The maximum atomic spin moment and maximum gap near the Fermi level of 9 point defects in crystals that contain germanium appear in the table that follows. They come from calculations with PBE, carried out in SIESTA. The crystal structures had been relaxed beforehand with r2SCAN.

| crystal | crystal structure | defect | max. spin moment of an atom (μB) | max. gap near the Fermi level (eV) |
|---|---|---|---|---|
| SiGe5N8 | I-4 | Ge vacancy (site 2 of 2), cell of 27 atoms | 0.644 | 1.4 |
| Si5Ge7N16 | P1 | N interstitial, cell of 29 atoms | 0.377 | 1.7 |
| Si2GeN4 | P1 | N vacancy (site 8 of 16), cell of 27 atoms | 0.300 | 1.8 |
| HfGe5N8 | I-4 | Al-doped, cell of 28 atoms | 0.087 | 1.8 |
| MgZnGe4O10 | Amm2 | Zn-on-Ge antisite (site 2 of 2), cell of 48 atoms | 0.358 | 2.0 |
| Si3Ge3N8 | C2 | Nb-doped, cell of 28 atoms | 0.680 | 2.1 |
| Mg2HfGeO6 | R3 | Bi-doped, cell of 40 atoms | 0.189 | 2.2 |
| SiGeO4 | C2 | F interstitial, cell of 37 atoms | 0.525 | 3.6 |
| Si3GeO8 | C2 | B-doped, cell of 48 atoms | 0.307 | 4.6 |

At one end of the range of maximum gaps near the Fermi level stands B-doped Si3GeO8, with 4.6 eV. At the other end is the Ge vacancy in SiGe5N8, with 1.4 eV. In this table there is no clear relation between the maximum atomic spin moment and the maximum gap near the Fermi level. Taking the 4 crystals that contain oxygen on their own, we find a mean maximum gap near the Fermi level of 3.1 eV. For the remainder the mean is 1.8 eV.